# Calculated net spin moment per atom, degree of spin polarisation near the Fermi level and Fermi velocity for crystals that contain cobalt

Below are the net spin moment per atom, degree of spin polarisation near the Fermi level and Fermi velocity of 15 crystals that contain cobalt. None of these numbers are measured. They come from LDA (VWN) calculations done in FLEUR. All structures used here come from an earlier relaxation with PBE. The mean atomic mass is listed for reference. It is fixed by the formula rather than computed.

```
crystal    structure  net moment per atom (μB)  degree of spin polarisation (%)  mean Fermi velocity (×10⁵ m/s)  mean atomic mass (u)
Co2AgIr       P4/mmm                       1.1                             59.6                           2.693                   104
Co2IrRu       P4/mmm                       0.4                              0.7                           3.767                   103
MnCo2Au         Pmm2                       1.7                             63.6                           2.295                    92
In2CoNi       P4/mmm                       0.2                             22.0                           3.906                    87
CoMo3         P4/mmm                       0.4                             17.0                           3.240                    87
CoNiPd         P-6m2                       1.0                             79.1                           2.025                    75
Co2Rh      CdI2 type                       1.3                             27.0                           2.941                    74
CdFeCo2      Heusler                       1.3                             57.5                           2.572                    72
Co2NiAg       P4/mmm                       1.0                             79.6                           2.361                    71
FeCo2Pd         P4mm                       1.6                             61.4                           3.226                    70
CoRuSiGe        P4mm                       0.1                             11.3                           2.859                    65
CoNiCu2         Cmmm                       0.5                             66.5                           2.329                    61
Co2NiCu        P-6m2                       1.0                             65.7                           3.011                    60
FeCo3     Cu3Au type                       1.8                             55.4                           3.023                    58
TiMnCo2      Heusler                       1.2                             46.3                           2.651                    55
```

Looking at the degree of spin polarisation near the Fermi level, the range runs from 0.7 % for Co2IrRu up to 79.6 % for Co2NiAg. Crystals with a higher degree of spin polarisation near the Fermi level tend to have a lower Fermi velocity, though this is a tendency rather than a strict rule. An example that does not fit is FeCo2Pd against CoRuSiGe: 61.4 % against 11.3 % in degree of spin polarisation near the Fermi level, but 3.226 ×10⁵ m/s against 2.859 ×10⁵ m/s in Fermi velocity, so the Fermi velocity of FeCo2Pd is higher. If you take only the 5 crystals that contain nickel, their mean degree of spin polarisation near the Fermi level is 62.6 %. For the others it is 40.0 %.